**Crystals that contain iodine: maximum zone-centre phonon frequency without LO shift, minimum optical phonon frequency, density and volume per atom**

Listed here are 11 crystals that contain iodine with their maximum zone-centre phonon frequency without LO shift, minimum optical phonon frequency, density and volume per atom, as calculated with PET-OMat-S in UPET.

```
crystal      structure  max. phonon at Γ, no LO shift (cm⁻¹)  min. optical phonon at Γ (cm⁻¹)  density (g/cm³)  volume per atom (Å³)
ZnCuIN             R3m                                   320                            -67.0              6.5                  17.2
Sc2Ni2I3N3       P-6m2                                   423                           -251.2              5.5                  19.1
LiTl2SbI6        Fm-3m                                   200                            -38.7              5.2                  41.7
Na2PdI6         I4/mmm                                   208                            -64.0              4.5                  37.6
Mg3CdI2N2         Cmm2                                   543                             62.0              4.2                  23.0
CsRbSn2I6       P4/mmm                                   110                            -25.6              4.1                  49.7
Rb2Cd2I3Cl3      P-4m2                                   228                            -60.5              4.0                  36.7
Li2LuInI6        Fm-3m                                   126                           -143.6              3.6                  49.0
MgZnPI            P3m1                                   370                             50.8              3.5                  29.4
Li6I3N            I4/m                                   584                            -78.2              3.3                  21.7
CaMnI2F2          R-3m                                   420                            -91.9              3.1                  34.5
```

Of the crystals listed, Li6I3N has the highest maximum zone-centre phonon frequency without LO shift, 584 cm⁻¹, and CsRbSn2I6 the lowest, 110 cm⁻¹. I see a general tendency for the volume per atom to be smaller in crystals whose maximum zone-centre phonon frequency without LO shift is higher. Compare Mg3CdI2N2 and ZnCuIN. Although the maximum zone-centre phonon frequency without LO shift of Mg3CdI2N2 (543 cm⁻¹) is higher than that of ZnCuIN (320 cm⁻¹), the volume per atom of Mg3CdI2N2 (23.0 Å³) is larger than that of ZnCuIN (17.2 Å³). A mean maximum zone-centre phonon frequency without LO shift of 468 cm⁻¹ for the 4 crystals that contain nitrogen stands against a mean of 237 cm⁻¹ for all others.

A negative entry in the phonon table is not a true negative frequency but an imaginary one, and it tells me that the structure cannot be stable in this form.